Crystals that contain vanadium, with computed density, minimum optical phonon frequency, maximum zone-centre phonon frequency without LO shift and volume per atom

Calculations with GFN1-xTB in tblite were carried out for 10 crystals that contain vanadium, and the resulting density, minimum optical phonon frequency, maximum zone-centre phonon frequency without LO shift and volume per atom are tabulated below.

| crystal | structure | density (g/cm³) | min. optical phonon at Γ (cm⁻¹) | max. phonon at Γ, no LO shift (cm⁻¹) | volume per atom (Å³) |
|---|---|---|---|---|---|
| ZrV4N5 | I4/mmm | 6.93 | -108 | 550.4 | 8.74 |
| V4CN3 | Pmmm | 6.36 | 75 | 512.5 | 8.42 |
| V2N | rutile | 6.13 | -139 | 486.4 | 10.46 |
| VGa3O7 | R3m | 4.73 | 68 | 787.1 | 11.88 |
| TiVCN | P4/mmm | 5.90 | 235 | 587.7 | 8.79 |
| VWMo2S8 | Pmm2 | 5.63 | 18 | 432.6 | 16.79 |
| V5CN4 | I4/m | 6.41 | 102 | 526.1 | 8.37 |
| V2C | CdI2 type | 5.86 | 148 | 424.2 | 10.76 |
| Ti2VC3 | Immm | 5.49 | 229 | 591.1 | 9.21 |
| VN | NiAs type | 6.70 | 192 | 455.5 | 8.05 |

The highest density in the table is found for ZrV4N5, at 6.93 g/cm³, and the lowest density for VGa3O7, at 4.73 g/cm³. On the whole, a larger volume per atom is accompanied by a lower density, though some exceptions occur. The trend does not hold for ZrV4N5 and V5CN4: although ZrV4N5 has the larger volume per atom of the two (8.74 Å³ against 8.37 Å³), its density of 6.93 g/cm³ is higher than the 6.41 g/cm³ of V5CN4. The atoms of ZrV4N5 take up more room than those of V5CN4, yet ZrV4N5 has the higher density. The reason is that its atoms are heavier on average (36.5 u against 32.3 u), and density is the mean atomic mass divided by the volume per atom. Likewise, the tendency is not followed by V2C and Ti2VC3. For V2C, a volume per atom of 10.76 Å³ is found, against 9.21 Å³ for Ti2VC3, while the density of V2C (5.86 g/cm³) is higher than that of Ti2VC3 (5.49 g/cm³). Although V2C has the larger volume per atom, it is the denser of the two. This is explained by the mean atomic mass: 38.0 u for V2C against 30.5 u for Ti2VC3. Since density is mean atomic mass divided by volume per atom, the heavier atoms more than make up for the larger volume. For the 6 crystals that contain nitrogen, the density averages 6.41 g/cm³. The remaining crystals average 5.43 g/cm³.

In the table, imaginary phonon frequencies are written as negative numbers. A negative entry therefore indicates that the structure is not stable in this form.